Band gap, effective hole mass and effective electron mass across a set of crystals of two elements

I ran r2SCAN calculations in Quantum ESPRESSO for 6 crystals of two elements, and the table gives the resulting band gap, effective hole mass and effective electron mass. I used structures that had been relaxed beforehand with PBEsol. I took the mean atomic mass directly from the formula, as it did not come out of the calculations.

| crystal | structure | band gap (eV) | hole mass (mₑ) | electron mass (mₑ) | mean atomic mass (u) |
|---|---|---|---|---|---|
| RbN3 | P4/mmm | 4.169 | 2.096 | 0.63 | 32 |
| CdS | zinc blende | 1.437 | 0.329 | 0.14 | 72 |
| CsAu | CsCl type | 1.317 | 0.183 | 0.24 | 165 |
| ZnS | wurtzite | 2.807 | 0.475 | 0.20 | 49 |
| ZnO | wurtzite | 1.274 | 0.553 | 0.19 | 41 |
| CsN3 | P4/mmm | 4.206 | 2.094 | 0.69 | 44 |

There was a general tendency for a larger effective electron mass to go with a larger band gap. This did not hold for CsAu compared with CdS. With a larger effective electron mass of 0.24 mₑ against 0.14 mₑ, CsAu still had a smaller band gap, 1.317 eV against 1.437 eV. The band gap ranged from 1.274 eV for ZnO up to 4.206 eV for CsN3.